## Surface energy, mean nearest-neighbour distance and work function of films that contain tin

All values in this table were calculated with PBE, using VASP. It covers the surface energy, mean nearest-neighbour distance and work function of 11 films that contain tin.

| crystal | crystal structure | film | surface energy (J/m²) | mean nearest-neighbour distance (Å) | work function (eV) |
|---|---|---|---|---|---|
| Si2GeSnC2(010) | Cm | 5.2 Å | 1.276 | 1.9936 | 4.926 |
| SnS2(110) | Pa-3 | 9.0 Å | -0.105 | 2.4220 | 5.388 |
| Ni3Sn4(110) | C2/m | 11.6 Å | 1.022 | 2.5718 | 4.375 |
| InNiAuSn(11-20) | P3m1 | 4.2 Å | 0.790 | 2.5855 | 4.254 |
| CuAuSn8(010) | C222 | 11.7 Å | 0.321 | 2.7870 | 4.008 |
| InAuSn(110) | I4mm | 11.6 Å | 0.281 | 2.8291 | 4.218 |
| AuSn4(001) | Ccce | 13.1 Å | 0.447 | 2.8384 | 4.226 |
| CaSn(100) | Cmcm | 9.6 Å | 0.812 | 3.0778 | 3.506 |
| SnTe(110) | rock salt | 11.3 Å | 0.315 | 3.0865 | 4.396 |
| LaSn3(111) | Cu3Au type | 5.6 Å | 0.552 | 3.2637 | 3.701 |
| La3Sn(111) | Cu3Au type | 11.7 Å | 0.757 | 3.4257 | 3.051 |

The highest surface energy in the table belonged to Si2GeSnC2(010), at 1.276 J/m², and the lowest to SnS2(110), at -0.105 J/m². Sorting the entries by mean nearest-neighbour distance did not bring any order into the surface energy.